Longitudinal speed of sound and Debye temperature of crystals of space group Fmm2

Using the unnamed code with PBEsol, we calculated the longitudinal speed of sound and Debye temperature of 14 crystals of space group Fmm2. The table summarises these values.

```
crystal       longitudinal speed of sound (km/s)  elastic Debye temperature (K)
In2Ag2TeSe3                                  3.4                          169.5
Co2Sn3Pb                                     4.2                          287.5
BaCuGe3                                      4.3                          305.2
Cu2HgSiSe2S2                                 4.3                          261.9
CdCu2SiSe2S2                                 4.8                          287.9
TaW3Mo                                       5.2                          363.7
HfTa3Si2                                     5.4                          408.4
Ta3NbSi2                                     5.6                          406.8
ZrTa3Si2                                     5.6                          428.0
TiTa3Si2                                     5.8                          445.5
Si3Sn                                        5.8                          366.3
CrW3C2N2                                     7.2                          651.4
Nb4CN3                                       8.5                          742.9
Si3Ge4SnC8                                   8.7                          776.6
```

Si3Ge4SnC8 has the highest longitudinal speed of sound of the table, 8.7 km/s. At the other end is In2Ag2TeSe3, with 3.4 km/s. There is a general tendency for the Debye temperature to be higher in crystals whose longitudinal speed of sound is higher. Not every pair follows this. Although Si3Sn has a higher longitudinal speed of sound than HfTa3Si2 (5.8 km/s against 5.4 km/s), its Debye temperature is lower (366.3 K against 408.4 K). For TiTa3Si2 5.8 km/s, ZrTa3Si2 5.6 km/s, HfTa3Si2 5.4 km/s, which differ only in one element from the same group, the longitudinal speed of sound decreases from each crystal to the next. The 3 crystals that contain carbon have a mean longitudinal speed of sound of 8.1 km/s, while the others have a mean of 4.9 km/s.